## Calculated gap between filled and empty levels and defect formation energy for hafnium vacancies

Below are the gap between filled and empty levels and defect formation energy of 16 hafnium vacancies. None of these values is measured: each was calculated with PBE+D3(BJ), using GPAW.

| crystal | crystal structure | defect | gap between filled and empty levels (eV) | defect formation energy (eV) |
|---|---|---|---|---|
| ZrHf3Se8 | C2/m | Hf vacancy (site 2 of 2), cell of 23 atoms | 0.000 | 7.11 |
| ZrHfS4 | P-3m1 | Hf vacancy, +1.5% biaxial strain in the (0001) plane, cell of 23 atoms | 0.840 | 7.34 |
| Hf2TeSe3 | P2_1/m | Hf vacancy (next to 6 Se), cell of 23 atoms | 0.000 | 6.13 |
| Hf3SeS5 | Cm | Hf vacancy (next to 4 S and 2 Se), cell of 26 atoms | 0.959 | 6.78 |
| ZrHfSe4 | P-3m1 | Hf vacancy, +1.5% biaxial strain in the (0001) plane, cell of 23 atoms | 0.482 | 5.96 |
| ZrHfSeS3 | P3m1 | Hf vacancy, cell of 23 atoms | 0.794 | 6.52 |
| HfS2 | CdI2 type | Hf vacancy, +1.5% biaxial strain in the (0001) plane, cell of 26 atoms | 1.158 | 7.25 |
| HfSeS | P3m1 | Hf vacancy (next to 6 S), cell of 35 atoms | 0.249 | 7.53 |
| Zr2Hf2Se7S | Pm | Hf vacancy (next to 1 S and 5 Se), cell of 23 atoms | 0.000 | 6.47 |
| HfPtS4 | P2/m | Hf vacancy, +1.6% biaxial strain in the (100) plane, cell of 23 atoms | 0.000 | 7.23 |
| HfSnSe2S2 | P3m1 | Hf vacancy, −3.6% biaxial strain in the (0001) plane, cell of 23 atoms | 0.491 | 6.45 |
| HfSe2 | CdI2 type | Hf vacancy, −1.5% biaxial strain in the (0001) plane, cell of 26 atoms | 0.000 | 6.67 |
| Zr2Hf3S10 | P-3m1 | Hf vacancy (site 2 of 2), cell of 44 atoms | 0.620 | 7.37 |
| Hf3Se5S | Cm | Hf vacancy (next to 1 S and 5 Se), cell of 26 atoms | 0.000 | 7.19 |
| HfCl4 | P2/c | Hf vacancy, cell of 29 atoms | 1.336 | 0.65 |
| HfSnSe4 | P-3m1 | Hf vacancy, cell of 23 atoms | 0.000 | 6.93 |

The Hf vacancy in HfPtS4 and the Hf vacancy in Zr2Hf3S10 have nearly the same defect formation energy (7.23 eV and 7.37 eV), but clearly different values of gap between filled and empty levels: 0.000 eV and 0.620 eV. The defect formation energy and the gap between filled and empty levels do not appear to be related in any clear way for these crystals. For the 11 crystals that contain selenium, the mean gap between filled and empty levels comes to 0.270 eV. For all other crystals it is 0.791 eV.

The defects considered here carry no charge. Their energies are given for atoms exchanged with the pure elements.